This table gives change in volume per atom, distance to the site's neighbours and substitution energy for 16 point defects in crystals that contain nitrogen, all values calculated with SevenNet-0 in SevenNet 0.13.0.

| crystal | crystal structure | defect | change in volume (%) | mean distance to neighbours (Å) | substitution energy (eV) |
|---|---|---|---|---|---|
| AlGaB2N4 | P3m1 | O-doped, cell of 32 atoms | -1.9 | 1.544 | -1.9 |
| Al5GaN6 | P3m1 | C-doped, cell of 48 atoms | 0.4 | 1.948 | 3.3 |
| Si2GeN4 | Pm | In-doped, cell of 28 atoms | 3.9 | 2.060 | 3.0 |
| TiN | NiAs type | O-doped, cell of 36 atoms | -0.1 | 2.136 | -1.8 |
| AlIn5N6 | P3m1 | C-doped, cell of 36 atoms | 0.7 | 2.179 | 2.4 |
| VWN2 | Imm2 | Mn-doped, cell of 32 atoms | 0.1 | 2.198 | 1.4 |
| Nb2CN | P-3m1 | Ta-doped, +2% biaxial strain in the (0001) plane, cell of 36 atoms | 0.0 | 2.212 | -0.2 |
| HfNbN2 | P-6m2 | C-doped, cell of 36 atoms | 0.4 | 2.234 | 1.4 |
| WN | P6_3/mmc | Ta-doped, cell of 32 atoms | 0.2 | 2.239 | -1.2 |
| Si2N2O | Cmc2_1 | As-doped, cell of 30 atoms | 2.9 | 2.244 | 7.2 |
| Hf8CN4 | R-3m | O-doped, cell of 26 atoms | -0.3 | 2.280 | -0.9 |
| Zr3CN2 | C2/m | B-doped, cell of 24 atoms | 0.8 | 2.352 | 0.6 |
| Hf3NbN4 | Pm-3m | O-doped, cell of 32 atoms | 0.6 | 2.365 | -0.8 |
| ZrHf3C3N | R3m | Cl-doped, cell of 32 atoms | 2.0 | 2.503 | 0.7 |
| Sc2AlInN4 | I4/mmm | Si-doped, cell of 32 atoms | 5.7 | 2.510 | 6.1 |
| Li5GaTeN2 | P4/mmm | Cl-doped, cell of 36 atoms | 0.3 | 2.880 | -1.6 |

A larger change in volume per atom tends to go with a higher substitution energy. The tendency does not hold for O-doped Hf3NbN4 and Mn-doped VWN2: the change in volume per atom of O-doped Hf3NbN4 is larger (0.6 % against 0.1 %), while its substitution energy is lower (-0.8 eV against 1.4 eV). Cl-doped ZrHf3C3N and C-doped Al5GaN6 also depart from the tendency: Cl-doped ZrHf3C3N has the larger change in volume per atom (2.0 % against 0.4 %), yet its substitution energy is lower (0.7 eV against 3.3 eV). Si-doped Sc2AlInN4 has the largest change in volume per atom in the table, at 5.7 %, and O-doped AlGaB2N4 the smallest, at -1.9 %.

Each defect is neutral, and its energy assumes that atoms are exchanged with the pure elements.